We calculated the density, lattice parameter a and formation energy for 10 crystals of space group P4/mbm and collected the results in the table below. The method was HSE06, and the program was the unnamed code. Unlike the other columns, the mean atomic mass needed no calculation. We worked it out from the formula.

| crystal | density (g/cm³) | a (Å) | formation energy (eV/atom) | mean atomic mass (u) |
|---|---|---|---|---|
| SiSeS | 3.99 | 5.9143 | 0.3250 | 46.4 |
| Ti2VSi2 | 4.73 | 6.4062 | -0.7947 | 40.6 |
| GeSeS | 4.91 | 5.9984 | 0.0663 | 61.2 |
| SnSeS | 5.27 | 6.2352 | -0.1633 | 76.6 |
| PbSeS | 6.93 | 6.2989 | -0.3329 | 106.1 |
| Ti2TaSi2 | 7.33 | 6.6598 | -0.8485 | 66.6 |
| Ti2WSi2 | 7.67 | 6.4866 | -0.7414 | 67.1 |
| Nb3B2 | 7.96 | 6.1776 | -0.7882 | 60.1 |
| NiPdB | 9.52 | 5.1561 | -0.1391 | 58.6 |
| Hf3B2 | 12.62 | 6.4593 | -0.4424 | 111.4 |

As a rule, a higher formation energy went along with a smaller lattice parameter a in this table. The rule was a tendency, and it had exceptions. The trend breaks for PbSeS and Nb3B2. Although the formation energy of PbSeS is higher (-0.3329 eV/atom, compared with -0.7882 eV/atom for Nb3B2), the lattice parameter a of PbSeS is larger (6.2989 Å, compared with 6.1776 Å). We found a further exception when we compared Ti2WSi2 with Ti2VSi2. The formation energy of Ti2WSi2 was higher, at -0.7414 eV/atom against -0.7947 eV/atom, while its lattice parameter a was larger, at 6.4866 Å against 6.4062 Å. The 3 crystals that contain titanium had a mean lattice parameter a of 6.5175 Å. For the other crystals the mean was 6.0343 Å. We then looked at a series in which one element moved down its group while the rest stayed the same: SiSeS 5.9143 Å, GeSeS 5.9984 Å, SnSeS 6.2352 Å, PbSeS 6.2989 Å. Here the lattice parameter a rose each time. The largest lattice parameter a in the table belonged to Ti2TaSi2, with 6.6598 Å, and the smallest to NiPdB, with 5.1561 Å.